## Data brief: density and density of states near the Fermi level of crystals of two elements

For each of 17 crystals of two elements, the table gives the density and density of states near the Fermi level as calculated with AM05 in SIESTA.

<table>
<tr><th>crystal</th><th>structure</th><th>density (g/cm³)</th><th>DOS within 0.2 eV of the Fermi level (states/eV per atom)</th></tr>
<tr><td>MoSi2</td><td>I4/mmm</td><td>6.4</td><td>0.09</td></tr>
<tr><td>PtSi</td><td>Pnma</td><td>12.5</td><td>0.23</td></tr>
<tr><td>SnS</td><td>WC type</td><td>5.2</td><td>0.24</td></tr>
<tr><td>SrAl4</td><td>I4/mmm</td><td>3.0</td><td>0.26</td></tr>
<tr><td>Li2Au</td><td>I4/mcm</td><td>6.7</td><td>0.29</td></tr>
<tr><td>LiMg3</td><td>Fm-3m</td><td>1.6</td><td>0.31</td></tr>
<tr><td>CoSi2</td><td>fluorite</td><td>5.1</td><td>0.34</td></tr>
<tr><td>ZnAl3</td><td>Cu3Au type</td><td>4.0</td><td>0.35</td></tr>
<tr><td>NaBi</td><td>P4/mmm</td><td>6.8</td><td>0.37</td></tr>
<tr><td>Al2W3</td><td>C2/m</td><td>13.1</td><td>0.39</td></tr>
<tr><td>LiO</td><td>P4_2/mmc</td><td>1.8</td><td>0.40</td></tr>
<tr><td>WN</td><td>WC type</td><td>16.3</td><td>0.50</td></tr>
<tr><td>FeNi</td><td>P4/mmm</td><td>8.9</td><td>0.64</td></tr>
<tr><td>SrCd</td><td>CsCl type</td><td>5.3</td><td>0.65</td></tr>
<tr><td>Ba3C</td><td>P6_3/mcm</td><td>4.2</td><td>0.70</td></tr>
<tr><td>LiPt7</td><td>Fm-3m</td><td>19.7</td><td>1.06</td></tr>
<tr><td>NbAl2</td><td>fluorite</td><td>4.1</td><td>1.08</td></tr>
</table>

- Of all the entries, LiPt7 has the highest density, at 19.7 g/cm³. The lowest density, 1.6 g/cm³, is found for LiMg3.
- In this table the density of states near the Fermi level and the density show no clear relation.
- LiPt7 (1.06 states/eV per atom) and NbAl2 (1.08 states/eV per atom) differ little in density of states near the Fermi level. Their density, however, is 19.7 g/cm³ and 4.1 g/cm³ respectively.